### Computed density and volume per atom for crystals of space group P1 that contain silicon

For 10 crystals of space group P1 that contain silicon I have computed the density and volume per atom with PBE, using VASP 6.6.1. The results are collected in the table below. The column of mean atomic masses stands apart from the others: its values follow from the composition alone.

\begin{tabular}{lrrr}
\hline
crystal & mean atomic mass (u) & density (g/cm³) & volume per atom (Å³) \\
\hline
Si3N4 & 20 & 3.1 & 10.7 \\
Ni8Si7 & 44 & 6.2 & 12.0 \\
Si4BN3 & 21 & 2.6 & 13.2 \\
TiTa3Si8 & 68 & 7.7 & 14.6 \\
PrBe3Si & 39 & 4.4 & 14.8 \\
Ti7Si16 & 34 & 3.8 & 14.8 \\
Zr2SiC2 & 47 & 4.9 & 15.8 \\
TaSi6 & 50 & 5.1 & 16.4 \\
HfSi3 & 66 & 6.5 & 16.9 \\
TiSi16 & 29 & 2.6 & 18.8 \\
\hline
\end{tabular}

I find that density and mean atomic mass tend to rise together: where the density is higher, the mean atomic mass is usually higher as well. A counterexample: Si3N4 (density 3.1 g/cm³, mean atomic mass 20 u) and TiSi16 (density 2.6 g/cm³, mean atomic mass 29 u). The density of Si3N4 is higher, yet its mean atomic mass is lower. Although its atoms are heavier, TiSi16 is the less dense of the two because they take up more room, with a volume per atom of 18.8 Å³ against 10.7 Å³ for Si3N4.